# Tabulated maximum gap near the Fermi level, maximum shift of a host atom and outward shift of the neighbours for point defects in crystals that contain tantalum

Calculated values of the maximum gap near the Fermi level, maximum shift of a host atom and outward shift of the neighbours are given below for 10 point defects in crystals that contain tantalum. They were obtained with PBEsol, using VASP.

```
crystal    crystal structure                                     defect  max. gap near the Fermi level (eV)  max. shift of a host atom (Å)  mean outward shift of neighbours (Å)
LaTaO4                P2_1/c  O vacancy (site 4 of 4), cell of 23 atoms                                 2.9                          0.119                                  0.03
Y2TaNbO8                  C2  O vacancy (site 2 of 4), cell of 23 atoms                                 2.5                          0.091                                  0.01
MgTaNbO6             P-42_1m        Nb-on-Ta antisite, cell of 36 atoms                                 2.4                          0.006                                  0.00
K3TaNb2O9               Amm2  K vacancy (site 2 of 2), cell of 29 atoms                                 2.0                          0.039                                  0.03
TaNbO5                  P2/m               Nb vacancy, cell of 27 atoms                                 2.0                          0.830                                  0.15
K2TaNbO6               Fm-3m                K vacancy, cell of 39 atoms                                 1.9                          0.112                                  0.02
TaV2SbO10                 P4         Sb-on-V antisite, cell of 28 atoms                                 1.9                          0.278                                  0.17
TaSbO5                    Pm        Sb-on-Ta antisite, cell of 28 atoms                                 1.0                          0.092                                  0.00
TaFeSb          half-Heusler        Sb-on-Fe antisite, cell of 24 atoms                                 0.4                          0.246                                  0.21
TaRuSb          half-Heusler        Sb-on-Ta antisite, cell of 24 atoms                                 0.3                          0.050                                  0.02
```

A tendency is seen for the outward shift of the neighbours to increase with the maximum shift of a host atom: crystals with a larger maximum shift of a host atom mostly show a larger outward shift of the neighbours. Comparison of the Sb-on-Ta antisite in TaSbO5 with the K vacancy in K3TaNb2O9 shows a departure from this pattern. The maximum shift of a host atom of the Sb-on-Ta antisite in TaSbO5 is larger (0.092 Å compared with 0.039 Å), whereas its outward shift of the neighbours is smaller (0.00 Å compared with 0.03 Å).